For this exercise we take 6 crystals of space group P4_2/mnm that contain oxygen and tabulate their Young's modulus and lattice parameter a. Every value was calculated with PBE, using CP2K.

| crystal | Young's modulus (GPa) | a (Å) |
|---|---|---|
| TiO2 | 275.5 | 4.6477 |
| HfO2 | 269.4 | 4.8367 |
| SnO2 | 203.1 | 4.8513 |
| ZrO2 | 238.6 | 4.8936 |
| ZnO | 94.9 | 5.6306 |
| CdO | 46.5 | 6.2623 |

At one end of the range of lattice parameters a stands CdO, with 6.2623 Å. At the other end is TiO2, with 4.6477 Å. The lattice parameter a and the Young's modulus broadly move in opposite directions: the crystals with a larger lattice parameter a are, for the most part, those with a lower Young's modulus.

Compare ZrO2 with SnO2: ZrO2 has the larger lattice parameter a, 4.8936 Å as against 4.8513 Å, and yet its Young's modulus (238.6 GPa) is higher than that of SnO2 (203.1 GPa). In TiO2 4.6477 Å, ZrO2 4.8936 Å, HfO2 4.8367 Å the lattice parameter a does not move in one direction all the way down the group.